The table below lists the elastic constant C12, minimum optical phonon frequency and shear modulus of 11 crystals of four elements, all calculated with PET-OMat-S in UPET.

```
crystal      structure  C12 (GPa)  min. optical phonon at Γ (cm⁻¹)  shear modulus (GPa)
ZrTi2VN4        P4/mmm        209                              118                  140
TiAlIrRu          P4mm        168                              138                  108
Ta2NbCN2         P-6m2        166                              115                  195
TiNbAl2Ru4      P4/mmm        150                              144                   97
ScAl2FeO6        P-3m1        144                              120                  102
ZrHf2C2N          P3m1        123                              107                  168
Li2MnZnO4        P-6m2        102                              105                   36
K2RuMoO6        P4/mmm         98                              106                  100
CsLaSn2S6       P4/mmm         51                              -90                   23
Fe2CoNi2Pt5       P4mm         43                               43                   87
LiIn2AgS4          I-4         35                               51                   17
```

The shear modulus is highest for Ta2NbCN2 (195 GPa) and lowest for LiIn2AgS4 (17 GPa). Shear modulus and elastic constant C12 broadly go together here: a higher shear modulus usually comes with a higher elastic constant C12.

Ta2NbCN2 goes against this: its shear modulus is higher than that of ZrTi2VN4 (195 GPa against 140 GPa), yet its elastic constant C12 is lower (166 GPa against 209 GPa). ZrHf2C2N and TiAlIrRu are a further exception: ZrHf2C2N has the higher shear modulus (168 GPa against 108 GPa), yet its elastic constant C12 is lower, at 123 GPa against 168 GPa. Splitting the table, the 3 crystals that contain nitrogen average 168 GPa in shear modulus, and the rest average 71 GPa. Negative frequencies in the phonon table stand for imaginary frequencies, which means the structure is not stable in this form. These results do not establish that each crystal can be made. Some have only ever been proposed on paper.